# Films that contain oxygen: ionisation energy, electron affinity and band gap

Below are PBEsol results for 6 films that contain oxygen. The calculations were run in CP2K and give the ionisation energy, electron affinity and band gap of each crystal. The geometries used here come from an earlier relaxation with LDA.

```
crystal          crystal structure   film  ionisation energy (eV)  electron affinity (eV)  band gap (eV)
Cu3AgO2(110)                  Cmce  8.7 Å                     5.6                   5.354            0.3
InGaZnO4(11-20)                R3m  8.2 Å                     6.0                   4.630            1.4
HfO2(010)                   P2_1/c  5.1 Å                     3.8                   1.683            2.1
LiNbO3(11-20)                  R3c  7.6 Å                     7.3                   4.622            2.7
ZrO2(100)                 P4_2/nmc  8.9 Å                     5.2                   2.058            3.1
MgO(001)                 rock salt  8.3 Å                     5.2                   1.336            3.8
```

The ionisation energy generally increases with the electron affinity. This holds for most, though not necessarily all, of the crystals. An example against the trend is Cu3AgO2(110). Its electron affinity of 5.354 eV exceeds the 4.622 eV of LiNbO3(11-20). Its ionisation energy of 5.6 eV is nonetheless lower than that of LiNbO3(11-20), which is 7.3 eV.